Films with (0001) faces compared by band gap and ionisation energy

Here we collect calculated values of the band gap and ionisation energy for 8 films with (0001) faces. Every value comes from HSE06 calculations run in VASP. The crystal structures had been relaxed beforehand with a different method, PBEsol.

```
crystal       crystal structure                              film  band gap (eV)  ionisation energy (eV)
GeO2(0001)               P3_221                             7.6 Å          4.426                     9.5
SiO2(0001)               P3_221                             5.5 Å          5.158                     9.5
LaCl3(0001)              P6_3/m                             8.6 Å          5.920                     8.0
In2O3(0001)                R-3c                             7.3 Å          3.081                     7.8
TiZnO3(0001)                R-3                             9.2 Å          4.897                     7.6
Ge4F(0001)                    –  13 Å, H-capped, F at the surface          0.842                     7.5
Ge3N4(0001)              P6_3/m                             6.2 Å          2.349                     7.0
Ge4H(0001)                    –  13 Å, H-capped, H at the surface          0.938                     4.6
```

The mean ionisation energy is 8.6 eV among the 4 crystals that contain oxygen and 6.8 eV among those that do not. The band gap and the ionisation energy tend to rise together: a larger band gap mostly goes with a higher ionisation energy. One case running against this is LaCl3(0001), whose band gap (5.920 eV) exceeds that of GeO2(0001) (4.426 eV) while its ionisation energy (8.0 eV) is lower than that of GeO2(0001) (9.5 eV).